Calculated maximum atomic spin moment, volume per atom and formation energy of crystals that contain tin

Here we look at 13 crystals that contain tin. For each one, rVV10 calculations in the unnamed code gave the maximum atomic spin moment, volume per atom and formation energy shown in the table.

```
crystal      structure  max. spin moment of an atom (μB)  volume per atom (Å³)  formation energy (eV/atom)
ZnCuSn2O4       P4/nmm                             0.106                15.446                       -1.14
VPtSnS6             Cm                             1.102                20.420                       -0.59
Pt2ReSnS8           Cm                             0.400                20.668                       -0.40
VSnS4             P2/m                             0.913                20.867                       -0.65
ReSnSeS3          P3m1                             0.645                22.065                       -0.25
V2Sn2TeSeS6       P3m1                             1.139                22.794                       -0.57
VSnAs2Cl2         P2/m                             0.829                22.795                       -0.54
VSnSe4            P2/m                             0.981                24.163                       -0.41
DySnPBr            R3m                             4.338                29.024                       -1.17
V2Sn2Te5         P-3m1                             2.091                29.518                       -0.15
MgTiSnTe4          R3m                             0.366                30.495                       -0.46
TiHgSnTe4          R3m                             0.425                31.101                       -0.25
Zr2MoSnTe8        P2/m                             0.729                31.371                       -0.42
```

Among these crystals, ZnCuSn2O4 has the smallest maximum atomic spin moment (0.106 μB) and DySnPBr the largest (4.338 μB). Knowing the maximum atomic spin moment of a crystal here tells you little about its formation energy.